**Ionisation energy, electron affinity, band gap and mean nearest-neighbour distance of single layers**

This record gives calculated ionisation energy, electron affinity, band gap and mean nearest-neighbour distance for 11 single layers. The calculations were run in CP2K with PBEsol.

```
crystal,ionisation energy (eV),electron affinity (eV),band gap (eV),mean nearest-neighbour distance (Å)
AlP,5.528,3.299,2.23,2.27
HgBr2,6.947,4.843,2.10,2.65
ZnSnBr6,7.016,5.160,1.86,2.61
ZnGeBr6,6.976,5.645,1.33,2.54
AlAs,5.372,4.178,1.19,2.36
ZnSnI4Br2,6.293,5.262,1.03,2.73
PtSnSe4,5.440,4.622,0.82,2.56
ZnSnI6,6.092,5.328,0.76,2.83
BAs,5.009,4.289,0.72,1.95
P,5.257,4.602,0.66,2.23
CdSe,5.213,4.805,0.41,2.74
```

The ionisation energy was highest for ZnSnBr6 (7.016 eV) and lowest for BAs (5.009 eV). A higher ionisation energy mostly went together with a larger band gap. ZnGeBr6 and AlP went against this trend. ZnGeBr6 had the higher ionisation energy of the two (6.976 eV against 5.528 eV), yet its band gap was smaller: 1.33 eV against 2.23 eV. The mean ionisation energy was 6.808 eV among the 4 crystals that contain bromine and 5.416 eV among the rest. HgBr2 and ZnGeBr6 had nearly the same ionisation energy (6.947 eV and 6.976 eV) but clearly different band gap: 2.10 eV against 1.33 eV.